In the table below, 13 point defects in crystals that contain palladium are listed together with their density of states near the Fermi level and defect formation energy, which were calculated with PBE using Quantum ESPRESSO.

```
crystal       crystal structure                                                               defect  DOS within 0.4 eV of the Fermi level (states/eV per atom)  defect formation energy (eV)
PdIrGe                   P4/nmm                                  Pd-on-Ir antisite, cell of 24 atoms                                                       0.58                          −0.8
MnPdAs                    P-62m          Pd-on-As antisite (next to 6 Mn and 3 Pd), cell of 27 atoms                                                       0.53                           0.3
Pd6Si2Ge                     P3                    Ge-on-Si antisite (site 2 of 2), cell of 27 atoms                                                       0.23                           0.6
SrPd2As2                 I4/mmm                                         Pd vacancy, cell of 24 atoms                                                       0.47                           0.8
PdSe2                      Pa-3                                         Se vacancy, cell of 23 atoms                                                       0.60                           1.0
Au2Pd                    I4/mmm                                         Au vacancy, cell of 26 atoms                                                       0.48                           1.0
PdPt2IrSi4                   Pm                           Si vacancy (site 1 of 4), cell of 31 atoms                                                       0.27                           1.5
PdPtSi2                  Pmc2_1  Pt vacancy, −2% biaxial strain in the (001) plane, cell of 31 atoms                                                       0.25                           1.6
PdRuSi4                    R-3m                                  Si-on-Ru antisite, cell of 24 atoms                                                       0.35                           1.8
FeCoPd                     I4mm                                         Pd vacancy, cell of 26 atoms                                                       0.95                           1.9
Sr2Pd4SbAs2P               P4mm                          Sr vacancy (17-fold site), cell of 29 atoms                                                       0.51                           3.2
CuPdIr2B2                    Cc     Cu-on-B antisite (next to 1 Cu, 4 Ir and 2 Pd), cell of 24 atoms                                                       0.42                           3.3
BaPd2As2                 I4/mmm                                         Ba vacancy, cell of 24 atoms                                                       0.56                           3.5
```

The values of the density of states near the Fermi level and of the defect formation energy show no evident relation to each other in this table. For the 4 crystals that contain silicon, the mean density of states near the Fermi level is 0.28 states/eV per atom. For the remaining crystals it is 0.57 states/eV per atom. The Pd vacancy in FeCoPd is found to have the highest density of states near the Fermi level in the table (0.95 states/eV per atom), while the Ge-on-Si antisite in Pd6Si2Ge has the lowest (0.23 states/eV per atom). All defects were treated as neutral. Their energies are given for atoms exchanged with the pure elements.